## Table of band gap and effective hole mass for crystals of four elements

This table collects calculated band gap and effective hole mass for 9 crystals of four elements. All values come from PBEsol calculations carried out in Quantum ESPRESSO 7.5.

| crystal | structure | band gap (eV) | hole mass (mₑ) |
|---|---|---|---|
| Na2CaSiO4 | I-42m | 3.817 | 3.64 |
| Li3TaNb2O9 | Cm | 2.737 | 1.64 |
| ZrSnSe2S2 | P-4 | 0.969 | 1.04 |
| Rb4CuIrC4 | P-3m1 | 0.674 | 0.59 |
| ZrHf3Pb4O12 | I4mm | 2.177 | 0.56 |
| YSc3InN5 | Cm | 0.684 | 0.54 |
| CaY2TeSe3 | Pm | 0.880 | 0.33 |
| Al2In4As3P3 | Cm | 0.590 | 0.12 |
| Ga3InAs2P2 | Pmm2 | 0.566 | 0.11 |

A larger band gap generally goes with a larger effective hole mass in this table, with some exceptions. One exception is CaY2TeSe3: its band gap of 0.880 eV is larger than the 0.674 eV of Rb4CuIrC4, but its effective hole mass, 0.33 mₑ, is smaller than that of Rb4CuIrC4, 0.59 mₑ. A mean effective hole mass of 1.95 mₑ is found for the 3 crystals that contain oxygen, and one of 0.46 mₑ for the remainder.